### Minimum direct gap and formation energy of crystals of space group I-4m2

The table below gives the minimum direct gap and formation energy for 8 crystals of space group I-4m2. All numbers come from r2SCAN+rVV10 calculations run in VASP.

| crystal | minimum direct gap (eV) | formation energy (eV/atom) |
|---|---|---|
| Sn2CO2 | 0.572 | −0.614 |
| GaB2PN2 | 1.160 | −0.447 |
| InB2PN2 | 0.255 | −0.134 |
| Ge2CO2 | 1.869 | −0.797 |
| Ti2CO2 | 1.159 | −2.010 |
| AlB2PN2 | 1.562 | −0.773 |
| ZrTiGe2O8 | 3.375 | −2.643 |
| Si2CO2 | 3.278 | −1.762 |

The minimum direct gap ranges from 0.255 eV for InB2PN2 to 3.375 eV for ZrTiGe2O8. Most crystals with a larger minimum direct gap show a lower formation energy. This does not have to hold for every pair.

Comparing Ge2CO2 and Ti2CO2 shows an exception. The minimum direct gap is larger for Ge2CO2 (1.869 eV) than for Ti2CO2 (1.159 eV). The formation energy, however, is higher for Ge2CO2 (−0.797 eV/atom) than for Ti2CO2 (−2.010 eV/atom). GaB2PN2 and Ti2CO2 have nearly the same minimum direct gap, 1.160 eV and 1.159 eV. Their formation energy, however, is clearly different: −0.447 eV/atom against −2.010 eV/atom. Of the crystals in the table, 3 contain boron. Their mean minimum direct gap is 0.992 eV. The mean minimum direct gap of all others is 2.051 eV.